### Films with (100) faces: electron affinity, minimum direct gap and ionisation energy

This table records the electron affinity, minimum direct gap and ionisation energy obtained for 9 films with (100) faces. All values were calculated with rev-vdW-DF2 in CP2K. The crystal structures had been relaxed with PBE before these calculations.

| crystal | crystal structure | film | electron affinity (eV) | minimum direct gap (eV) | ionisation energy (eV) |
|---|---|---|---|---|---|
| Al2O3(100) | C2/m | 17.4 Å | 2.7 | 4.5 | 7.01 |
| BaClF(100) | P4/nmm | 6.6 Å | 1.6 | 4.5 | 6.14 |
| Al2InP3(100) | Cmc2_1 | 17.9 Å | 4.0 | 2.1 | 5.71 |
| Sr2ZrSnO6(100) | P4/mbm | 5.8 Å | 3.1 | 2.7 | 5.68 |
| Si2Ge2SnC(100) | Imm2 | 3.8 Å | 4.2 | 1.1 | 5.08 |
| Si2Ge3Sn(100) | Pmn2_1 | 8.2 Å, H-capped | 3.6 | 1.3 | 4.79 |
| Al2In3Sb3As2(100) | Imm2 | 8.9 Å | 4.0 | 0.7 | 4.75 |
| TlBiSeS(100) | C2/m | 7.5 Å | 3.6 | 1.2 | 4.51 |
| YSc4N5(100) | C2/m | 9.4 Å | 3.5 | 0.7 | 4.06 |

The highest ionisation energy was found for Al2O3(100), at 7.01 eV. The lowest ionisation energy belonged to YSc4N5(100), at 4.06 eV. A higher ionisation energy generally went together with a larger minimum direct gap. One exception was Al2InP3(100): its ionisation energy was higher than that of Sr2ZrSnO6(100) (5.71 eV against 5.68 eV), yet its minimum direct gap was smaller (2.1 eV against 2.7 eV). The 3 crystals that contain aluminium had a mean ionisation energy of 5.82 eV, the others one of 5.04 eV.